Crystals that contain rubidium: calculated volume per atom, band gap and density

This table reports calculated volume per atom, band gap and density for 12 crystals that contain rubidium. The calculations used PBE in VASP. The mean atomic mass follows from the formula alone and was not calculated. Band gaps calculated with PBE are usually smaller than measured ones. Calculated volumes at the PBE level are usually slightly larger than measured, and the densities are accordingly slightly too low.

```
crystal        structure  volume per atom (Å³)  mean atomic mass (u)  band gap (eV)  density (g/cm³)
RbFeNiAs2          I-4m2                  21.1                 69.97          0.000             5.50
RbNiBr3         P6_3/mmc                  30.6                 76.77          0.816             4.16
Rb5AgSe3           P-62m                  42.6                 85.79          0.852             3.34
RbInTe2           I4/mcm                  38.7                113.87          1.123             4.89
RbCaYTe3            Cmcm                  40.5                 99.54          1.385             4.08
Rb4PdPtF12          R-3m                  18.9                 48.41          1.639             4.25
RbKNb2O6            Pma2                  16.3                 40.64          1.641             4.13
Rb2CrAgF6          Fm-3m                  16.8                 44.48          1.684             4.39
RbKSeBr6           I-4m2                  34.7                 75.88          1.717             3.63
Rb2S        antifluorite                  40.1                 67.67          1.961             2.80
RbIO4              F-43m                  25.6                 46.06          2.365             2.99
RbAlSiO4            P6_3                  15.7                 29.22          4.533             3.09
```

RbFeNiAs2 has the highest density in the table (5.50 g/cm³), and Rb2S the lowest density (2.80 g/cm³). Across the table, density and band gap tend to run in opposite directions: crystals with a higher density mostly have a smaller band gap. Rb2CrAgF6 and Rb5AgSe3 depart from this tendency. Rb2CrAgF6 has the higher density (4.39 g/cm³ against 3.34 g/cm³), yet its band gap (1.684 eV) is larger than that of Rb5AgSe3 (0.852 eV). Separating the 3 crystals that contain oxygen from the others gives mean density values of 3.40 g/cm³ and 4.12 g/cm³, respectively.